What follows is a table of maximum atomic spin moment and maximum gap near the Fermi level for 9 point defects in crystals that contain nitrogen, computed with VASP at the PBE+D3(BJ) level. The crystal structures used here had already been relaxed with PBE before these calculations were run.

| crystal | crystal structure | defect | max. spin moment of an atom (μB) | max. gap near the Fermi level (eV) |
|---|---|---|---|---|
| Si2Ge3SnN8 | Pm | Ge vacancy (site 1 of 3), cell of 27 atoms | 0.68 | 1.0 |
| Ge2SiN4 | P2_1/m | C-doped, cell of 28 atoms | 0.37 | 1.7 |
| AlB5N6 | P31m | N vacancy (site 1 of 3), cell of 35 atoms | 0.28 | 2.2 |
| Si3Ge3N8 | Cc | Si vacancy (site 1 of 3), cell of 27 atoms | 0.65 | 2.3 |
| Ca2NF | R-3m | N vacancy, cell of 27 atoms | 0.06 | 0.6 |
| Ge3N4 | I-43d | C-doped, cell of 28 atoms | 0.37 | 0.8 |
| Si3N4 | P31c | S-doped, cell of 28 atoms | 0.17 | 2.3 |
| GaN | wurtzite | N interstitial, cell of 37 atoms | 0.33 | 0.7 |
| Si5GeN8 | Pm | S-doped, cell of 28 atoms | 0.09 | 1.8 |

In this table, the maximum gap near the Fermi level and the maximum atomic spin moment show no clear relation to each other. The 5 crystals that contain silicon have a mean maximum gap near the Fermi level of 1.8 eV, compared with 1.1 eV for the rest.